**Table of density of states near the Fermi level and density for crystals of space group P4/nmm that contain antimony**

For 10 crystals of space group P4/nmm that contain antimony the calculated density of states near the Fermi level and density are given below. The calculations used PBEsol and were run in VASP 6.6.1. The mean atomic mass is fixed by the formula and is not an output of the calculations.

| crystal | DOS within 0.2 eV of the Fermi level (states/eV per atom) | mean atomic mass (u) | density (g/cm³) |
|---|---|---|---|
| Li2Sb | 0.254 | 45 | 3.87 |
| NaMnSb | 0.656 | 67 | 4.81 |
| Cu2Sb | 0.292 | 83 | 8.72 |
| Zn2Sb | 0.369 | 84 | 7.50 |
| Na2YBiSb | 0.171 | 93 | 5.41 |
| Ag2Sb | 0.357 | 112 | 9.24 |
| NaHgSb | 0.263 | 115 | 7.04 |
| LaPdSb2 | 0.667 | 122 | 8.17 |
| CuAuSb | 0.327 | 127 | 11.52 |
| Au2Sb | 0.443 | 172 | 14.15 |

On the whole, the density rises with the mean atomic mass: where the mean atomic mass is higher, the density is mostly higher too. The tendency does not hold for NaHgSb and Cu2Sb. Although NaHgSb has the higher mean atomic mass, 115 u compared with 83 u, its density of 7.04 g/cm³ is lower than the 8.72 g/cm³ of Cu2Sb.

Although NaHgSb has heavier atoms than Cu2Sb, its density is lower. This comes entirely from the volume per atom, which is 27.170 Å³ for NaHgSb and 15.803 Å³ for Cu2Sb. Density is mean atomic mass divided by that volume, so the extra room more than offsets the extra mass. The same kind of departure appears for LaPdSb2 and Ag2Sb. Here LaPdSb2 reaches a higher mean atomic mass, 122 u as opposed to 112 u, and still its density is lower, at 8.17 g/cm³ compared with 9.24 g/cm³ for Ag2Sb. The lower density of LaPdSb2 compared with Ag2Sb is explained by volume alone. Each atom of LaPdSb2 occupies 24.835 Å³ on average, against 20.209 Å³ in Ag2Sb, and this outweighs its heavier atoms, because density is mean atomic mass over volume per atom. For the 3 entries that contain sodium, the mean density is 5.75 g/cm³. The remaining entries give 9.02 g/cm³. Au2Sb has the highest density here, at 14.15 g/cm³, and Li2Sb the lowest, at 3.87 g/cm³.